# Crystals of space group R3 that contain oxygen, with calculated minimum direct gap, lattice parameter a and formation energy

For 16 crystals of space group R3 that contain oxygen, the minimum direct gap, lattice parameter a and formation energy were calculated with PBE, using ABINIT. The results are given in the following table. The mean atomic mass in the table is not a result of the calculations. It follows directly from the chemical formula.

<table>
<tr><th>crystal</th><th>minimum direct gap (eV)</th><th>a (Å)</th><th>mean atomic mass (u)</th><th>formation energy (eV/atom)</th></tr>
<tr><td>NaTeH6O6F</td><td>3.584</td><td>6.15</td><td>18</td><td>-1.188</td></tr>
<tr><td>Li2TiMoO6</td><td>2.787</td><td>5.10</td><td>25</td><td>-2.367</td></tr>
<tr><td>Li2ZrMoO6</td><td>2.747</td><td>5.22</td><td>30</td><td>-2.440</td></tr>
<tr><td>Mg2ZrGeO6</td><td>4.123</td><td>5.20</td><td>31</td><td>-2.534</td></tr>
<tr><td>Li2MoSnO6</td><td>2.346</td><td>5.19</td><td>32</td><td>-1.868</td></tr>
<tr><td>Li2ZrTeO6</td><td>3.063</td><td>5.23</td><td>33</td><td>-2.038</td></tr>
<tr><td>Li2HfMoO6</td><td>2.625</td><td>5.20</td><td>38</td><td>-2.464</td></tr>
<tr><td>LuAl2GaO6</td><td>3.831</td><td>5.07</td><td>39</td><td>-2.754</td></tr>
<tr><td>ScGa2InO6</td><td>2.678</td><td>5.27</td><td>40</td><td>-2.093</td></tr>
<tr><td>Mg2HfGeO6</td><td>4.051</td><td>5.19</td><td>40</td><td>-2.563</td></tr>
<tr><td>AlGaIn2O6</td><td>2.044</td><td>5.26</td><td>42</td><td>-1.899</td></tr>
<tr><td>NaTi2BiO6</td><td>2.893</td><td>5.51</td><td>42</td><td>-2.397</td></tr>
<tr><td>ScIn3O6</td><td>2.121</td><td>5.52</td><td>49</td><td>-1.981</td></tr>
<tr><td>GaIn3O6</td><td>1.284</td><td>5.45</td><td>51</td><td>-1.542</td></tr>
<tr><td>ZnCdSn2O6</td><td>1.178</td><td>5.48</td><td>51</td><td>-1.403</td></tr>
<tr><td>AlBi3O6</td><td>2.539</td><td>5.82</td><td>75</td><td>-1.480</td></tr>
</table>

In general, the lattice parameter a is larger where the formation energy is higher. Li2MoSnO6 and NaTi2BiO6 do not follow the tendency. The formation energy is -1.868 eV/atom for Li2MoSnO6 and -2.397 eV/atom for NaTi2BiO6, so higher for Li2MoSnO6, while the lattice parameter a of Li2MoSnO6 (5.19 Å) is smaller than that of NaTi2BiO6 (5.51 Å). A further exception concerns Li2TiMoO6 and Mg2ZrGeO6. Li2TiMoO6 has the higher formation energy of the two (-2.367 eV/atom against -2.534 eV/atom), yet its lattice parameter a is smaller than that of Mg2ZrGeO6 (5.10 Å against 5.20 Å). The series Li2TiMoO6 5.10 Å, Li2ZrMoO6 5.22 Å, Li2HfMoO6 5.20 Å replaces one element by the next heavier member of its group each time. The lattice parameter a does not change in one direction along it.